### Table of maximum gap near the Fermi level and substitution energy for iridium-doped crystals

For 8 iridium-doped crystals we calculated the maximum gap near the Fermi level and substitution energy with r2SCAN, using VASP 6.6.1, and the results are collected in the following table.

| crystal | crystal structure | defect | max. gap near the Fermi level (eV) | substitution energy (eV) |
|---|---|---|---|---|
| PbTiO3 | P4mm | Ir-doped, cell of 40 atoms | 1.4 | 4.04 |
| MgRh2O4 | spinel | Ir-doped, cell of 28 atoms | 1.2 | 1.06 |
| AlN | wurtzite | Ir-doped, cell of 48 atoms | 1.2 | 7.80 |
| SnS2 | Fd-3m | Ir-doped, cell of 24 atoms | 1.2 | 0.23 |
| Ta2O5 | Cmmm | Ir-doped, cell of 28 atoms | 1.1 | 9.26 |
| In2S3 | R-3c | Ir-doped, cell of 30 atoms | 0.8 | 1.08 |
| Zr2InPd2Sb | I-42d | Ir-doped, cell of 24 atoms | 0.6 | -0.12 |
| CdAs2 | I4_122 | Ir-doped, cell of 24 atoms | 0.3 | 2.13 |

Of the crystals in the table, Ir-doped PbTiO3 has the largest maximum gap near the Fermi level, at 1.4 eV, and Ir-doped CdAs2 has the smallest maximum gap near the Fermi level, at 0.3 eV. Knowing the maximum gap near the Fermi level of a crystal here tells us little about its substitution energy. Averaged over the 3 crystals that contain oxygen, the maximum gap near the Fermi level is 1.2 eV. For the rest it is 0.8 eV. The defects considered here are neutral, with energies given for atoms exchanged with the pure elements.